This table holds calculated values for 8 point defects in crystals that contain carbon. It gives their density of states near the Fermi level and maximum atomic spin moment. PBE in VASP 6.6.1 was used.

| crystal | crystal structure | defect | DOS within 0.4 eV of the Fermi level (states/eV per atom) | max. spin moment of an atom (μB) |
|---|---|---|---|---|
| V3Al3C4O4 | Pm | 25% F | 0.311 | 1.70 |
| VTl2CS | P-6m2 | 25% Pb | 0.500 | 1.09 |
| TiWCN | P3m1 | 11.1% Ta | 0.322 | 0.62 |
| Ta2VSi3C6 | P3m1 | 16.7% N | 0.413 | 0.54 |
| MgNi3C | Pm-3m | C vacancy, cell of 34 atoms | 0.671 | 0.15 |
| Nb4VC2N3 | P-6m2 | Ti-doped, cell of 40 atoms | 0.490 | 0.10 |
| TiCrC2 | R-3m | P-doped, cell of 28 atoms | 0.544 | 0.01 |
| VSi3C4 | P3m1 | N-doped, cell of 32 atoms | 0.265 | 0.00 |

The density of states near the Fermi level varies without a clear pattern as the maximum atomic spin moment changes. The maximum atomic spin moment ranges from 0.00 μB for N-doped VSi3C4 to 1.70 μB for V3Al3C4O4 with 25% F.